Using PBEsol in Quantum ESPRESSO 7.5, the formation energy and mean nearest-neighbour distance were calculated for 15 crystals that contain arsenic, and the results are tabulated below.

\begin{tabular}{lrrr}
\hline
crystal & structure & formation energy (eV/atom) & mean nearest-neighbour distance (Å) \\
\hline
Ga8SbAs2P5 & R3m & -0.31 & 2.38 \\
LiHgAs3O6 & R3 & -1.10 & 1.83 \\
SrAu2As2 & P4/nmm & -0.52 & 2.75 \\
Al2Ga2SbAs3 & Pm & -0.30 & 2.48 \\
Ta2As3 & Pnma & -0.32 & 2.61 \\
GaAlAs2 & Pmn2\_1 & -0.37 & 2.45 \\
Ca6Sb2AsN & Fm-3m & -1.07 & 2.66 \\
Y5AlAs6 & P-6m2 & -1.04 & 2.76 \\
Ga6AsP5 & C222 & -0.39 & 2.36 \\
Al3Ga3As2N4 & P3m1 & -0.51 & 2.00 \\
ZnGeAs2 & I-42d & -0.12 & 2.44 \\
MnAlFeAs & P2\_1 & -0.24 & 2.35 \\
Al2B2AsPN2 & P3m1 & -0.70 & 1.78 \\
AlGaIn2As4 & P3m1 & -0.25 & 2.52 \\
BAs & rock salt & 0.82 & 2.29 \\
\hline
\end{tabular}

The mean nearest-neighbour distance does not follow the formation energy in any clear way here. The mean formation energy is -0.76 eV/atom over the 3 crystals that contain nitrogen and -0.35 eV/atom over the remainder.